Using VASP with HSE06+D3, I obtained effective electron mass, density, minimum direct gap and volume per atom for 19 crystals that contain hydrogen. These are listed in the table.

| crystal | electron mass (mₑ) | density (g/cm³) | minimum direct gap (eV) | volume per atom (Å³) |
|---|---|---|---|---|
| SiH3F (P2_1/c) | 1.0 | 1.2 | 7.64 | 13.6 |
| GeH3F (P2_1/c) | 0.6 | 2.3 | 7.13 | 13.7 |
| PbH3F (Pnma) | 0.5 | 4.6 | 5.73 | 16.4 |
| H4CSN2 (P2_1/c) | 1.1 | 1.3 | 5.64 | 11.9 |
| SnH9C3I (P2_1/m) | 0.9 | 2.4 | 5.24 | 14.2 |
| H4CSN2 (P-42_1m) | 1.7 | 1.3 | 5.19 | 12.5 |
| MgH6C2 (P2_1/c) | 0.5 | 1.2 | 4.89 | 8.3 |
| H4SeCN2 (P2_12_12) | 1.2 | 2.1 | 4.38 | 12.0 |
| H4C5 (P2_1/c) | 3.6 | 1.2 | 4.10 | 9.5 |
| H4SeCN2 (Pmc2_1) | 1.8 | 2.1 | 4.03 | 12.0 |
| H5C5N3O (P-1) | 2.0 | 1.5 | 3.93 | 9.5 |
| H27C17S (P-1) | 4.0 | 1.2 | 3.56 | 8.2 |
| H12C11S (P-1) | 4.2 | 1.3 | 3.54 | 9.4 |
| TeH27C17 (P-1) | 4.0 | 1.5 | 2.98 | 8.6 |
| H2C5S2N2 (P2_1/c) | 3.8 | 1.7 | 2.51 | 13.5 |
| PH2C8SF3 (P-1) | 3.3 | 1.9 | 2.49 | 12.8 |
| PH2C8OF3 (P-1) | 3.4 | 1.8 | 2.34 | 12.2 |
| PH2SeC8F3 (P-1) | 3.8 | 2.2 | 2.27 | 13.2 |
| H15C14SO (P-1) | 2.5 | 1.3 | 1.66 | 9.5 |

The largest minimum direct gap in the table belongs to SiH3F (7.64 eV), the smallest to H15C14SO (1.66 eV). The effective electron mass and the minimum direct gap tend to move in opposite directions: a larger effective electron mass usually comes with a smaller minimum direct gap.

An exception is H27C17S: its effective electron mass (4.0 mₑ) is larger than that of H15C14SO (2.5 mₑ), yet its minimum direct gap (3.56 eV) is larger than that of H15C14SO (1.66 eV). Likewise, H12C11S does not follow the tendency when compared with PH2C8OF3. With 4.2 mₑ it has the larger effective electron mass (against 3.4 mₑ for PH2C8OF3), while its minimum direct gap is larger than that of PH2C8OF3, at 3.54 eV versus 2.34 eV. Averaged over the 16 crystals that contain carbon, the minimum direct gap is 3.67 eV, against 6.83 eV for the remaining ones.